### Computed band gaps of crystals that contain titanium

Calculated band gaps are given here for 10 crystals that contain titanium. The method is HSE12s, and the program is VASP. Before these calculations, all structures were relaxed with r2SCAN. Unlike the other columns, the mean atomic mass follows directly from the formula.

| crystal | structure | mean atomic mass (u) | band gap (eV) |
|---|---|---|---|
| Ti2N2O | I4/mmm | 27.9 | 1.93 |
| TiSi2 | Fddd | 34.7 | 0.00 |
| TiS2 | Fd-3m | 37.3 | 0.33 |
| Ti2WSiC4 | P3m1 | 44.5 | 0.00 |
| TiAlCoRu | F-43m | 58.7 | 1.08 |
| TiNbWC3 | P3m1 | 60.1 | 0.00 |
| Ba2TiSnS6 | P4mm | 63.4 | 0.60 |
| Ti3Al3Co2IrRu3 | Imm2 | 69.8 | 0.91 |
| TiRh | P4/mmm | 75.4 | 0.00 |
| TiAlIrRu | F-43m | 92.0 | 1.02 |

The band gap does not follow the mean atomic mass in any clear way here. Split the table by whether the crystals contain ruthenium. The 3 that do have a mean band gap of 1.00 eV. The others have a mean of 0.41 eV. Not every crystal listed here is known to be makeable. Some exist only as calculated structures.